Table of density of states near the Fermi level and substitution energy for point defects in crystals that contain platinum

I ran PBE calculations in VASP 6.6.1 for 7 point defects in crystals that contain platinum, and the table gives their density of states near the Fermi level and substitution energy.

| crystal | crystal structure | defect | DOS within 0.4 eV of the Fermi level (states/eV per atom) | substitution energy (eV) |
|---|---|---|---|---|
| TiAl6Pt2 | I4/mmm | Cd-doped, cell of 36 atoms | 0.604 | 1.41 |
| SrPtAs | P6_3/mmc | Ge-doped, cell of 24 atoms | 0.528 | 0.52 |
| Al8Cu2PtIr | C222 | Si-doped, cell of 36 atoms | 0.392 | 0.37 |
| CoPtSi4 | R-3m | Fe-doped, cell of 24 atoms | 0.262 | 0.29 |
| TiNi2PtSi4 | Pm | Co-doped, cell of 32 atoms | 0.572 | 0.06 |
| NiPtSi2 | Pmn2_1 | Pd-doped, cell of 32 atoms | 0.299 | -0.12 |
| Y2ZnPt | P4/mmm | In-doped, cell of 32 atoms | 0.610 | -0.17 |

The density of states near the Fermi level does not follow the substitution energy in any clear way here. The 3 crystals that contain silicon have a mean substitution energy of 0.08 eV, the others a mean of 0.53 eV. Of the crystals in the table, Cd-doped TiAl6Pt2 has the highest substitution energy, at 1.41 eV, and In-doped Y2ZnPt has the lowest substitution energy, at -0.17 eV.

I treat the defects as neutral and give their energies for atoms exchanged with the pure elements.